# The layer spacing, interlayer binding energy and band gap of sheets that contain selenium

This table holds calculated layer spacing, interlayer binding energy and band gap for 9 sheets that contain selenium. The method was r2SCAN+D3(BJ), run in VASP.

```
crystal                             form  layer spacing (Å)  binding energy of the two layers (J/m²)  band gap (eV)
NbTeSe        parallel, Se over a hollow             6.7050                                    0.441            0.0
Bi2Te2Se            parallel, Te over Te            10.2336                                    0.316            0.8
BiSbTe2Se        turned 180°, Te over Sb            10.3202                                    0.307            0.7
BiSbSe3    parallel, Se over a deeper Se             9.7170                                    0.315            0.6
GaInSe2             parallel, Se over Se             8.9528                                    0.160            1.6
Ga2TeSe             parallel, Te over Se             8.9545                                    0.161            1.3
SnSe2               parallel, Se over Se             6.9837                                    0.171            1.0
Bi2TeSe2         turned 180°, Se over Te            10.0702                                    0.309            1.1
SnSeS                parallel, Se over S             6.8316                                    0.168            1.0
```

GaInSe2 has the largest band gap in the table, at 1.6 eV. NbTeSe has the smallest, at 0.0 eV. Crystals with a larger band gap mostly have a lower interlayer binding energy. Bi2TeSe2 is an exception. Its band gap is larger than that of SnSe2, 1.1 eV against 1.0 eV. Yet its interlayer binding energy is higher, 0.309 J/m² against 0.171 J/m².